# Density, elastic constant C44 and elastic constant C13 for a set of crystals that contain platinum

Please find below the density, elastic constant C44 and elastic constant C13 of 17 crystals that contain platinum, which I calculated with MACE-MPA-0 in MACE.

| crystal | density (g/cm³) | C44 (GPa) | C13 (GPa) |
|---|---|---|---|
| MnNi9PtRu (P4mm) | 10.3 | 123.5 | 162.6 |
| AlCuPt6 (P4/mmm) | 17.6 | 107.5 | 189.1 |
| Cu9Pt2Rh (P4/mmm) | 11.4 | 90.3 | 131.6 |
| Al3Cu2Pt (P4/mmm) | 8.1 | 77.4 | 121.4 |
| TiPdPt2 (P4mm) | 14.6 | 77.3 | 184.6 |
| CoPdPt (P3m1) | 13.9 | 69.9 | 131.8 |
| NiPdPt (P3m1) | 14.0 | 62.3 | 136.0 |
| Y2Fe2Ni6CuPt (P-6m2) | 8.6 | 62.3 | 104.3 |
| Co3Ni4Pd8Pt (R3m) | 11.0 | 60.2 | 110.6 |
| Lu4CoNiPt2Sb4 (R3m) | 10.8 | 53.9 | 73.9 |
| CoNi3PtGe (P3m1) | 11.4 | 27.5 | 130.5 |
| Co4PtGe (P-6m2) | 11.2 | 26.5 | 115.7 |
| Sc2PtSnO6 (P-6m2) | 6.3 | 24.2 | 104.0 |
| GaCo2Pt2Ge (P-6m2) | 12.9 | 19.2 | 106.2 |
| Pd4PtGe (P-6m2) | 12.3 | 15.5 | 109.4 |
| TiCo2Pt2Ge (P-6m2) | 12.3 | 15.1 | 115.7 |
| Rb2PtH4 (I4/mmm) | 4.2 | 8.0 | 15.4 |

At 189.1 GPa, the elastic constant C13 of AlCuPt6 is the highest in the table. That of Rb2PtH4, at 15.4 GPa, is the lowest. There is a general tendency for the elastic constant C13 to be higher where the elastic constant C44 is higher. An exception can be seen in Lu4CoNiPt2Sb4, whose elastic constant C44 (53.9 GPa) is higher than that of TiCo2Pt2Ge (15.1 GPa), while its elastic constant C13 (73.9 GPa) is lower than that of TiCo2Pt2Ge (115.7 GPa).